## Effective hole mass and effective electron mass of crystals that contain indium

This page collects 15 crystals that contain indium together with their effective hole mass and effective electron mass, which we calculated with rev-vdW-DF2 using VASP 6.6.1. Note on the columns: the mean atomic mass follows from the formula alone and does not depend on the calculations.

| crystal | mean atomic mass (u) | hole mass (mₑ) | electron mass (mₑ) |
|---|---|---|---|
| InB2N3 (Fmm2) | 29.7 | 1.095 | 0.41 |
| InBN2 (Pmmn) | 38.4 | 0.298 | 0.24 |
| Ga2InBN4 (P3m1) | 40.1 | 0.596 | 0.17 |
| YGa4InN6 (P3m1) | 47.2 | 0.579 | 0.14 |
| GaIn3S4 (P3m1) | 67.8 | 0.246 | 0.14 |
| AlIn7S8 (Cm) | 68.0 | 0.285 | 0.15 |
| GaIn7S8 (Cm) | 70.6 | 0.219 | 0.13 |
| GaInAsCl (R3m) | 73.7 | 0.277 | 0.54 |
| Ga3In3Se4S2 (Cm) | 77.8 | 0.196 | 0.11 |
| GaIn3Se2S2 (R3m) | 79.5 | 0.252 | 0.10 |
| In3Se2S (Cm) | 89.1 | 0.136 | 0.08 |
| InSbS (Pm) | 89.5 | 0.702 | 0.35 |
| In4Se3S (P1) | 91.0 | 0.267 | 0.23 |
| In2Sb2SeS (Pm) | 97.4 | 0.563 | 0.90 |
| In2TeSe (C2/m) | 109.1 | 0.217 | 0.13 |

The effective electron mass ranges from 0.08 mₑ for In3Se2S up to 0.90 mₑ for In2Sb2SeS. Crystals with a larger effective hole mass mostly have a larger effective electron mass as well, although the trend is not strict. One exception to this is Ga2InBN4, which has a larger effective hole mass than GaInAsCl (0.596 mₑ against 0.277 mₑ), yet its effective electron mass of 0.17 mₑ is smaller than the 0.54 mₑ of GaInAsCl.